Below are the electron affinity, minimum direct gap, ionisation energy and surface energy of 10 films that contain gallium. They were calculated with PBEsol. The program was the unnamed code.

| crystal | crystal structure | film | electron affinity (eV) | minimum direct gap (eV) | ionisation energy (eV) | surface energy (J/m²) |
|---|---|---|---|---|---|---|
| GaInSb2(11-20) | R3m | 11.2 Å | 4.053 | 0.5 | 4.5 | 0.5 |
| Ga2AsN(11-20) | R3m | 7.1 Å | 4.406 | 0.6 | 4.9 | 0.3 |
| AlGa2InSb4(11-20) | R3m | 11.0 Å | 4.134 | 0.6 | 4.6 | 0.5 |
| AlGaAsN(11-20) | P3m1 | 5.3 Å | 4.201 | 1.2 | 5.0 | 0.5 |
| Ga3InSb2AsP(010) | Cm | 8.4 Å | 3.985 | 1.2 | 4.8 | 0.5 |
| AlGaIn3P5(010) | Cm | 8.1 Å | 4.144 | 1.2 | 5.4 | 0.8 |
| GaInS2(100) | Pmn2_1 | 9.4 Å | 4.482 | 1.3 | 5.8 | 0.6 |
| GaP(110) | zinc blende | 9.6 Å | 4.466 | 1.6 | 5.3 | 0.9 |
| AlGaSbP(11-20) | R3m | 4.2 Å | 3.789 | 1.8 | 5.4 | 0.5 |
| ScAlGaN3(11-20) | P3m1 | 6.4 Å | 2.739 | 2.0 | 4.7 | 1.7 |

The highest surface energy belongs to ScAlGaN3(11-20). The lowest surface energy belongs to Ga2AsN(11-20). In most cases, the crystal with the higher surface energy also has the larger minimum direct gap. Compare AlGaIn3P5(010) with AlGaSbP(11-20). The surface energy is higher for AlGaIn3P5(010) (0.8 J/m² against 0.5 J/m²). The minimum direct gap is smaller for AlGaIn3P5(010) (1.2 eV against 1.8 eV). This runs against the tendency. The mean surface energy is 0.4 J/m² for the 3 crystals that contain arsenic. It is 0.8 J/m² for all other crystals.